Calculated mean nearest-neighbour distance and formation energy of crystals that contain boron

This table holds calculated mean nearest-neighbour distance and formation energy for 8 crystals that contain boron. The calculations were done in MACE at the MACE-MPA-0+D3(BJ) level. The mean atomic mass column needs no calculation, since it follows from the formula alone.

```
crystal	structure	mean nearest-neighbour distance (Å)	mean atomic mass (u)	formation energy (eV/atom)
GaBAs2	R3m	2.185	57.6	0.09
Al5BN6	R32	1.733	19.1	-1.27
AlB7As8	Fmm2	1.957	43.9	0.51
AlBN2	Pmn2_1	1.632	16.5	-1.13
Ba2ZnB2O6	R-3m	1.713	41.6	-2.68
Sr2MgB2O6	C2/m	1.668	28.8	-3.04
B2Se3	P3_121	1.938	51.7	0.10
AlGa2BN4	Pmm2	1.685	29.2	-0.38
```

No crystal in the table exceeds the formation energy of AlB7As8, which is 0.51 eV/atom, and none falls below that of Sr2MgB2O6, which is -3.04 eV/atom. There is a tendency for the formation energy to be higher when the mean nearest-neighbour distance is larger. The tendency does not hold for Al5BN6 and AlGa2BN4. With 1.733 Å against 1.685 Å, Al5BN6 has the larger mean nearest-neighbour distance, but with -1.27 eV/atom against -0.38 eV/atom, its formation energy is lower. With a mean nearest-neighbour distance of 1.668 Å for Sr2MgB2O6 and 1.685 Å for AlGa2BN4, the two are almost equal in mean nearest-neighbour distance. Their formation energy, however, differs clearly: -3.04 eV/atom against -0.38 eV/atom.